Below: net spin moment per atom and band gap on the k-point mesh for 13 crystals that contain nickel, as calculated with PBE+U in VASP 6.6.1. Zero stands for any gap under 0.1 eV.

| crystal | structure | net moment per atom (μB) | gap on the k-point mesh (eV) |
|---|---|---|---|
| NiCuAs2O7 | P2_1 | 0.09 | 0.60 |
| LiFeNi2O4 | P-42_1m | 0.00 | 1.59 |
| Eu2NiHg10 | I4/mmm | 1.11 | 0.00 |
| YFeNiO4 | P-1 | 0.00 | 2.58 |
| Ni3As4O6F6 | I-43m | 0.10 | 3.31 |
| Li2NiOF2 | P4/nmm | 0.00 | 3.89 |
| Cs6NiO4 | P6_3mc | 0.18 | 0.80 |
| Eu2Co12Ni5 | R-3m | 0.40 | 0.00 |
| Li3NbNi4O8 | C2/m | 0.00 | 2.14 |
| CrCoNiO4 | Imma | 0.14 | 1.85 |
| Gd3CoNi | C2/m | 4.44 | 0.00 |
| AlNiAg2F7 | Imma | 0.00 | 1.90 |
| RbNiMo2O7 | P2/c | 0.27 | 0.00 |

The mean net spin moment per atom was 1.66 μB among the 3 crystals that contain cobalt and 0.18 μB among the rest. Crystals with a larger band gap on the k-point mesh mostly had a smaller net spin moment per atom. One case ran the other way: Ni3As4O6F6, with the larger band gap on the k-point mesh (3.31 eV against 1.59 eV for LiFeNi2O4), had a net spin moment per atom of 0.10 μB, larger than the 0.00 μB of LiFeNi2O4. Whether every one of these crystals can actually be made was not settled by the calculations, and some are known only on paper.